The table below contains 12 crystals that contain sulfur. For each of them it gives the density, elastic constant C13 and mean nearest-neighbour distance, which were calculated with PET-OMat-S using UPET 0.3.1. The calculations say nothing about whether all of these crystals can be made, and a few of them exist only on paper.

```
crystal             density (g/cm³)  C13 (GPa)  mean nearest-neighbour distance (Å)
Na6ZnSe3S (P6_3mc)             2.92         17                                 2.68
Mg8Te3SeS4 (P3m1)              2.97         30                                 2.54
Mg2Zn3SeS4 (R3m)               3.41         36                                 2.40
In6TeSe2S12 (I4/m)             4.01          5                                 2.53
Mg2HgSe2S (I-4m2)              4.54         40                                 2.56
Mn3RuS8 (R-3)                  5.17        143                                 2.27
GeSnTeS (R3m)                  5.37         21                                 2.80
PrMnSO2 (P4/mmm)               5.70         50                                 2.25
CdHgS2 (P3m1)                  5.89         35                                 2.58
AlAuS2 (P6_3/mmc)              6.01         50                                 2.34
EuCdTeS (R3m)                  6.30         30                                 2.92
Hg3TeS2 (P3m1)                 7.28         28                                 2.63
```

Looking at the mean nearest-neighbour distance and the elastic constant C13 side by side, one tends to fall as the other rises. Not every pair follows the trend. EuCdTeS, whose mean nearest-neighbour distance is larger than that of In6TeSe2S12 (2.92 Å versus 2.53 Å), has an elastic constant C13 of 30 GPa, which is higher than the 5 GPa found for In6TeSe2S12.